Crystals that contain indium: densities of states near the Fermi level

Quantum ESPRESSO calculations at the PBE+D3(BJ) level provide the densities of states near the Fermi level listed here for 11 crystals that contain indium. No calculation is involved in the mean atomic mass, which is taken from the formula. Some of these crystals exist only on paper, and calculations like these cannot show whether all of them can be made.

| crystal | structure | DOS within 0.2 eV of the Fermi level (states/eV per atom) | mean atomic mass (u) |
|---|---|---|---|
| InB3PN3 | P3m1 | 0.266 | 28 |
| AlInP2 | P-3m1 | 0.402 | 51 |
| MgIn3 | I4/mmm | 0.414 | 92 |
| InAuAsCl | P3m1 | 0.446 | 106 |
| InAuAsBr | P3m1 | 0.504 | 117 |
| In2Te3 | P-3m1 | 0.447 | 122 |
| InAuAsI | P3m1 | 0.537 | 128 |
| In3Au | P6_3/mmc | 0.399 | 135 |
| In2BiSb | P4mm | 0.274 | 140 |
| In2Au | antifluorite | 0.351 | 142 |
| In2CuBi2 | I4mm | 0.505 | 142 |

The highest density of states near the Fermi level in the table belongs to InAuAsI (0.537 states/eV per atom), the lowest to InB3PN3 (0.266 states/eV per atom). Across the table, knowing the mean atomic mass of a crystal says little about its density of states near the Fermi level.